This table summarizes calculated values of distance to the site's neighbours and substitution energy for 10 point defects in crystals that contain ruthenium. Each value comes from PBE, as implemented in the unnamed plane-wave code.

<table>
<tr><th>crystal</th><th>crystal structure</th><th>defect</th><th>mean distance to neighbours (Å)</th><th>substitution energy (eV)</th></tr>
<tr><td>TiNbAl2Ru4</td><td>R-3m</td><td>Ta-doped, cell of 32 atoms</td><td>2.659</td><td>-0.3</td></tr>
<tr><td>ZrRuO4</td><td>Cmmm</td><td>Bi-doped, cell of 24 atoms</td><td>2.241</td><td>-0.2</td></tr>
<tr><td>Co3RuSi3Ge</td><td>R3</td><td>Fe-doped, cell of 32 atoms</td><td>2.580</td><td>0.2</td></tr>
<tr><td>Ru2SiGe</td><td>P2_1</td><td>Co-doped, cell of 32 atoms</td><td>2.717</td><td>0.4</td></tr>
<tr><td>RuP2</td><td>Pnnm</td><td>Co-doped, cell of 24 atoms</td><td>2.310</td><td>0.6</td></tr>
<tr><td>MgRuSn4</td><td>I4/mcm</td><td>Cd-doped, cell of 24 atoms</td><td>3.033</td><td>0.7</td></tr>
<tr><td>Al2NiRu</td><td>Heusler</td><td>Mn-doped, cell of 32 atoms</td><td>2.514</td><td>0.8</td></tr>
<tr><td>TaRuSb</td><td>half-Heusler</td><td>Mn-doped, cell of 24 atoms</td><td>2.613</td><td>1.0</td></tr>
<tr><td>Al5Cu3Ru2</td><td>P4/mmm</td><td>Sn-doped, cell of 40 atoms</td><td>2.832</td><td>1.4</td></tr>
<tr><td>LuRu2Si2</td><td>I4/mmm</td><td>In-doped, cell of 25 atoms</td><td>2.605</td><td>2.8</td></tr>
</table>

At one end of the range stands In-doped LuRu2Si2, with a substitution energy of 2.8 eV, and at the other Ta-doped TiNbAl2Ru4, with -0.3 eV. Within this table, the substitution energy and the distance to the site's neighbours show no clear relation to each other.

The defect energies are for neutral defects, with atoms exchanged with the pure elements.